Table of elastic constant C44, elastic constant C11 and static permittivity, calculated with PBEsol in VASP 6.6.1, covering 11 crystals of space group R3c.

```
crystal  C44 (GPa)  C11 (GPa)  static relative permittivity
Au3PS3         8.5         46                          11.1
AlInS3        34.0        154                          18.1
NaNbO3        42.4        214                          52.5
YInO3         58.1        260                          14.1
CdTiO3        55.0        299                          41.7
AlBiO3        71.8        309                          52.8
HfZnO3        80.1        315                          27.6
MgTiO3        74.5        321                          23.4
HfCdO3        82.3        322                          24.9
GaInO3        65.7        324                          14.9
MgSiO3       141.7        475                          12.9
```

Plotted against the elastic constant C44, the static permittivity would show no clear pattern for these entries. Taking only the 3 crystals that contain indium gives a mean static permittivity of 15.7. All other entries give 30.9.